A comparison of density and volume per atom across crystals that contain titanium

Using optB88-vdW+U in VASP 6.6.1, I worked out the density and volume per atom for 8 crystals that contain titanium, and these calculated values make up the table below.

| crystal | structure | density (g/cm³) | volume per atom (Å³) |
|---|---|---|---|
| PbTiO3 | cubic perovskite | 7.989 | 12.60 |
| HfTiTa2O8 | Cmm2 | 8.194 | 12.10 |
| TiNbO4 | Cmmm | 4.981 | 11.38 |
| HfTiNb2O8 | Cmm2 | 6.109 | 12.24 |
| Sr2TiSnO6 | P4/mmm | 5.577 | 13.04 |
| KSrTi2O6 | P4/mmm | 4.271 | 12.38 |
| HfTiTaNbO8 | Cmm2 | 7.137 | 12.18 |
| Ba2TiPbO6 | P4mm | 6.969 | 14.91 |

Of the crystals in the table, Ba2TiPbO6 has the largest volume per atom (14.91 Å³) and TiNbO4 has the smallest volume per atom (11.38 Å³). For these crystals, the density and the volume per atom seem to vary independently of each other.

Density is related to the other two quantities simply: it is the mean atomic mass over the volume per atom. Taking the mass in u and the volume in Å³, a factor of 1.6605 converts the ratio to g/cm³. For the 3 crystals that contain niobium, the average volume per atom comes to 11.93 Å³, against 13.01 Å³ for the remaining crystals.

This type of calculation does not establish that every crystal listed can be made. Some of them exist only on paper.